### Films with (010) faces and their work function, surface energy and mean nearest-neighbour distance

This table gives calculated work function, surface energy and mean nearest-neighbour distance for 10 films with (010) faces. All values come from PBEsol calculations that we run in VASP 6.6.1.

```
crystal        crystal structure    film  work function (eV)  surface energy (J/m²)  mean nearest-neighbour distance (Å)
ZrHfN2(010)                 C2/m   8.0 Å               3.324                  3.034                               2.1586
Zr3Hf2N5(010)               Immm   4.5 Å               2.795                  1.682                               2.2014
ScCoSi(010)                 Pnma   5.9 Å               4.115                  2.275                               2.3804
NiPtGe2(010)              Pmc2_1  17.9 Å               4.774                  1.906                               2.3921
HfSi(010)                   Pnma   7.5 Å               3.668                  2.115                               2.5227
ZrNi(010)                   Cmcm   9.9 Å               3.659                  1.737                               2.6029
ReSb4(010)                   P-1   6.5 Å               4.275                  0.562                               2.6089
IrBi2(010)                P2_1/c  10.2 Å               4.342                  0.911                               2.6696
Mn3AuPd2(010)               Cmmm   6.0 Å               4.507                  1.734                               2.6847
Ca2GaAg(010)                Amm2   6.1 Å               3.216                  0.760                               2.8664
```

The mean nearest-neighbour distance and the surface energy mostly move in opposite directions: a larger mean nearest-neighbour distance usually comes with a lower surface energy. The trend breaks for HfSi(010) and Zr3Hf2N5(010). Although the mean nearest-neighbour distance of HfSi(010) is larger (2.5227 Å, compared with 2.2014 Å for Zr3Hf2N5(010)), the surface energy of HfSi(010) is higher (2.115 J/m², compared with 1.682 J/m²).

For the surface energy, we find a mean of 2.277 J/m² among the 3 crystals that contain hafnium and a mean of 1.412 J/m² among the others. With a mean nearest-neighbour distance of 2.6029 Å for ZrNi(010) and 2.6089 Å for ReSb4(010), the two crystals are almost equal in this respect, yet the surface energy is 1.737 J/m² for ZrNi(010) and 0.562 J/m² for ReSb4(010). The highest surface energy we find is that of ZrHfN2(010), 3.034 J/m², and the lowest surface energy is that of ReSb4(010), 0.562 J/m².